**Calculated maximum shift of a host atom and outward shift of the neighbours of point defects in crystals that contain nitrogen**

The table lists the calculated maximum shift of a host atom and outward shift of the neighbours of 10 point defects in crystals that contain nitrogen. All values were obtained with PET-OMat-S in UPET 0.3.1.

```
crystal	crystal structure	defect	max. shift of a host atom (Å)	mean outward shift of neighbours (Å)
AlInBN3	Cm	B vacancy (next to 3 N), cell of 35 atoms	0.54	0.307
InAlN2	R3m	N vacancy (next to 3 Al and 1 In), cell of 27 atoms	0.32	0.085
ScAl2Ga3N6	Cm	Ga vacancy (site 3 of 3), cell of 35 atoms	0.26	0.196
Ge2SiN4	P2_1/m	Si vacancy, cell of 27 atoms	0.25	0.092
Ga5InN6	P3m1	N vacancy (site 2 of 6), cell of 47 atoms	0.22	-0.042
Al2GaN3	Cm	N vacancy (site 6 of 6), cell of 23 atoms	0.15	-0.027
Al3Ga2InN6	P3m1	N vacancy (site 4 of 6), cell of 35 atoms	0.14	-0.060
Cs2CdFeC6N6	Fm-3m	Cs vacancy, cell of 31 atoms	0.10	0.035
AlGa5N6	Cm	N vacancy (site 2 of 6), cell of 35 atoms	0.06	-0.032
Si3N4	P6_3/m	N vacancy (site 1 of 2), cell of 27 atoms	0.05	-0.033
```

- The outward shift of the neighbours is largest for the B vacancy in AlInBN3, at 0.307 Å, and smallest for the N vacancy in Al3Ga2InN6, at -0.060 Å.
- As a tendency, the crystals with the larger maximum shifts of a host atom also have the larger outward shifts of the neighbours.
- The tendency does not hold for the N vacancy in Ga5InN6 compared with the Cs vacancy in Cs2CdFeC6N6. Although the maximum shift of a host atom of the N vacancy in Ga5InN6 is larger, at 0.22 Å against 0.10 Å, its outward shift of the neighbours of -0.042 Å is smaller than the 0.035 Å of the Cs vacancy in Cs2CdFeC6N6.